Calculations with PET-MAD-S 1.6 in UPET yield the elastic constant C12 and volume per atom for 13 crystals that contain sodium. These values make up the table.

| crystal | C12 (GPa) | volume per atom (Å³) |
|---|---|---|
| K2Na2PBr (P4mm) | −1.70 | 30.80 |
| Na2MgZnAs2 (P-4m2) | 11.43 | 21.19 |
| NaAgBr2 (P3m1) | 22.75 | 25.22 |
| Na6CS (P-6m2) | 35.29 | 20.96 |
| NaInGeF6 (F-43m) | 22.59 | 15.80 |
| NaSr2SiI (P4mm) | 10.30 | 42.10 |
| NaIn3 (Cu3Au type) | 23.74 | 25.12 |
| NaAgBrCl (R3m) | 26.14 | 23.57 |
| Na3LiI4 (R-3m) | 12.27 | 31.50 |
| NaSr2SiCl (P4mm) | 5.19 | 42.26 |
| K2NaAu3Sb2 (R-3m) | 13.80 | 29.36 |
| Na2TaVO6 (R3) | 88.02 | 11.15 |
| NaIn3Sb2Te2 (P-4m2) | 13.27 | 36.69 |

The elastic constant C12 ranges from −1.70 GPa for K2Na2PBr to 88.02 GPa for Na2TaVO6. The elastic constant C12 mostly falls as the volume per atom rises. NaAgBr2 and Na2MgZnAs2 form an exception. The volume per atom of NaAgBr2 (25.22 Å³) is larger than that of Na2MgZnAs2 (21.19 Å³). Even so, the elastic constant C12 of NaAgBr2 (22.75 GPa) is higher than that of Na2MgZnAs2 (11.43 GPa).